The following table holds calculated bulk modulus, elastic constant C33 and shear modulus for 14 crystals of space group P3m1. We run all calculations with PET-MAD-S 1.6 in UPET.

```
crystal       bulk modulus (GPa)  C33 (GPa)  shear modulus (GPa)
SiC                        199.3      520.9                  165
Hf2NbC2N                   239.7      418.4                  160
Zr3WMo2N6                  269.4      552.9                  144
TaNbC                      233.8      416.3                   94
Zn6Se5S                     62.8      122.8                   30
AlGa4InSb6                  47.7      103.5                   27
Ga2In4Sb3As3                49.1      102.5                   24
Zn2Cd2TeSe2S                51.8      101.1                   20
MgCd3Se2S2                  53.8       89.5                   17
Cd6Se5S                     50.2       78.0                   16
MgCdHgS3                    57.4       89.3                   16
Hg6Se5S                     47.7       80.7                   14
Mg3Hg3Te4Se2                41.1       70.5                   14
CdHg2S3                     56.1       82.3                   12
```

In most cases, a higher shear modulus goes together with a higher elastic constant C33. The tendency does not hold for Cd6Se5S and CdHg2S3. With 16 GPa against 12 GPa, Cd6Se5S has the higher shear modulus, yet its elastic constant C33 (78.0 GPa) is lower than that of CdHg2S3 (82.3 GPa). On average, the shear modulus comes to 140 GPa for the 3 crystals that contain carbon and to 30 GPa for the rest. At the top of the range for shear modulus stands SiC with 165 GPa. At the bottom stands CdHg2S3 with 12 GPa.

The calculations do not establish that each crystal can be made, and a few of them exist only on paper.